The table lists the mean nearest-neighbour distance, layer spacing and band gap of 11 sheets that contain selenium, calculated with LDA in CP2K 2026.2.

\begin{tabular}{lrrrr}
\hline
crystal & form & mean nearest-neighbour distance (Å) & layer spacing (Å) & band gap (eV) \\
\hline
GeBi2Te2Se2 & 2 layers & 2.904 & 13.2505 & 0.0 \\
Sb4Te3Se3 & 2 layers & 2.901 & 9.7169 & 0.3 \\
YBiSe2S & 3 layers & 2.754 & 9.2767 & 0.0 \\
GeSb2Se4 & 2 layers & 2.750 & 12.6472 & 0.0 \\
TiTeSe & 2 layers & 2.582 & 6.2651 & 0.0 \\
GaInSe2 & turned 180°, Se over a hollow & 2.537 & 8.0069 & 0.9 \\
Ti3SnSe8 & 2 layers & 2.535 & 5.8916 & 0.0 \\
GaTlSeS & 4 layers & 2.502 & 7.9165 & 0.0 \\
MoSeS & 4 layers & 2.429 & 6.1227 & 0.0 \\
Ga2SeS & parallel, Se over S & 2.376 & 8.4147 & 1.8 \\
NiSe & 4 layers & 2.322 & 5.1856 & 0.0 \\
\hline
\end{tabular}

No crystal in the table exceeds the mean nearest-neighbour distance of GeBi2Te2Se2, which is 2.904 Å, and none falls below that of NiSe, which is 2.322 Å. Sorted by layer spacing, the crystals fall roughly into the same order by mean nearest-neighbour distance. A larger layer spacing usually comes with a larger mean nearest-neighbour distance. The tendency does not hold for Ga2SeS and TiTeSe. The layer spacing of Ga2SeS, 8.4147 Å, is larger than that of TiTeSe, 6.2651 Å, but its mean nearest-neighbour distance, 2.376 Å, is smaller than the 2.582 Å of TiTeSe.